### A table of gap between filled and empty levels and maximum atomic spin moment for point defects in crystals that contain tin

For 8 point defects in crystals that contain tin we calculated the gap between filled and empty levels and maximum atomic spin moment with PBEsol, using CP2K 2026.2, and the results are collected in the table below. Before the calculations, the structures were relaxed with a different method, PBE.

| crystal | crystal structure | defect | gap between filled and empty levels (eV) | max. spin moment of an atom (μB) |
|---|---|---|---|---|
| Zn2HgSn3P6 | P-4m2 | Sn vacancy (site 2 of 2), cell of 23 atoms | 0.000 | 0.000 |
| MgSn2PbO6 | R3 | N-doped, cell of 30 atoms | 0.169 | 0.369 |
| Mg2GeSnO6 | R3 | Sb-doped, cell of 40 atoms | 0.000 | 0.378 |
| BaSn2PbF8 | – | F vacancy (site 3 of 4), sheet, cell of 23 atoms | 0.225 | 0.392 |
| SnSe2 | I-42d | P-doped, cell of 30 atoms | 0.409 | 0.811 |
| Rb2CaSnCl6 | R3 | Cl vacancy (site 1 of 2), cell of 29 atoms | 0.814 | 0.851 |
| Ge3Sn3N8 | P-6 | H interstitial, cell of 29 atoms | 0.481 | 0.856 |
| HfSnO4 | I4_1/amd | V-doped, cell of 24 atoms | 0.212 | 1.095 |

On the whole, crystals with a larger gap between filled and empty levels also tend to have a larger maximum atomic spin moment, although the trend is not without exceptions. P-doped SnSe2 and V-doped HfSnO4 run against this tendency. Although the gap between filled and empty levels of P-doped SnSe2 is larger, 0.409 eV as against 0.212 eV, its maximum atomic spin moment (0.811 μB) is smaller than that of V-doped HfSnO4 (1.095 μB). The largest maximum atomic spin moment in the table belongs to V-doped HfSnO4, at 1.095 μB, while the Sn vacancy in Zn2HgSn3P6 has the smallest, at 0.000 μB.